Calculations with PBE+U, run in SIESTA, provide the mean nearest-neighbour distance and minimum direct gap of the 13 crystals of two elements in the table below. The calculations do not produce the mean atomic mass. It follows from the formula.

```
crystal          mean nearest-neighbour distance (Å)  mean atomic mass (u)  minimum direct gap (eV)
Cu2O (Pn-3m)                                  1.8784                    48                     0.58
SnO2 (P3_221)                                 2.0047                    50                     1.63
SnO2 (P3_121)                                 2.0048                    50                     1.66
TiO2 (P4_2/mnm)                               1.9838                    27                     2.15
Nb2O5 (C2/m)                                  1.8730                    38                     2.68
TiO2 (Pbcn)                                   1.9302                    27                     2.73
GeO2 (P3_121)                                 1.7930                    35                     2.98
TiO2 (Pnma)                                   1.8879                    27                     3.13
TiO2 (Fd-3m)                                  1.8393                    27                     3.47
TiO2 (P3_221)                                 1.8384                    27                     3.61
MnF2 (rutile)                                 2.1121                    31                     3.73
ZnF2 (rutile)                                 2.0351                    34                     3.96
SiO2 (P3_121)                                 1.6388                    20                     6.00
```

The minimum direct gap ranges from 0.58 eV for Cu2O to 6.00 eV for SiO2. As a rule, the minimum direct gap is smaller where the mean atomic mass is higher. ZnF2 runs against this tendency: its mean atomic mass is higher than that of TiO2 (P4_2/mnm) (34 u against 27 u), yet its minimum direct gap is larger (3.96 eV against 2.15 eV). Compare MnF2 with TiO2 (Pbcn) as well. Here the higher mean atomic mass belongs to MnF2 (31 u, while TiO2 (Pbcn) has 27 u), and still MnF2 shows a larger minimum direct gap, namely 3.73 eV against 2.73 eV.